**Crystals that contain silicon: longitudinal speed of sound, volume per atom, Young's modulus and Poisson's ratio**

The values of longitudinal speed of sound, volume per atom, Young's modulus and Poisson's ratio in the table come from PET-OMat-S calculations in UPET 0.3.1 on 9 crystals that contain silicon.

| crystal | structure | longitudinal speed of sound (km/s) | volume per atom (Å³) | Young's modulus (GPa) | Poisson's ratio |
|---|---|---|---|---|---|
| TaNi6Ir2Si3 | Pm | 5.05 | 12.3 | 155 | 0.38 |
| HfMn3Fe3SiGe5 | P2 | 5.47 | 13.7 | 213 | 0.24 |
| W2MoSi4Ge2 | Fmm2 | 6.41 | 14.2 | 345 | 0.20 |
| WSiGe | Cmcm | 5.85 | 14.5 | 331 | 0.21 |
| Co2SiGe3 | Pn-3m | 5.22 | 14.6 | 123 | 0.34 |
| Si2GeSnC2 | Imm2 | 6.00 | 15.4 | 151 | 0.23 |
| Si4GeC | P3m1 | 7.30 | 17.3 | 140 | 0.25 |
| Mg6SiGeSn | Imm2 | 5.43 | 23.2 | 78 | 0.19 |
| SrSi2 | P4_332 | 5.40 | 23.5 | 77 | 0.28 |

The table places SrSi2 at the top in volume per atom, with 23.5 Å³, and TaNi6Ir2Si3 at the bottom, with 12.3 Å³. Where the volume per atom is larger, the Young's modulus is usually lower. One exception involves W2MoSi4Ge2 and TaNi6Ir2Si3. The volume per atom of W2MoSi4Ge2 is larger (14.2 Å³ against 12.3 Å³), but its Young's modulus is higher (345 GPa against 155 GPa). Compare WSiGe and Co2SiGe3: the volume per atom is almost equal (14.5 Å³, 14.6 Å³), whereas the Young's modulus differs clearly (331 GPa, 123 GPa).

The calculations do not tell whether each of these crystals can actually be made. Some of them exist only on paper.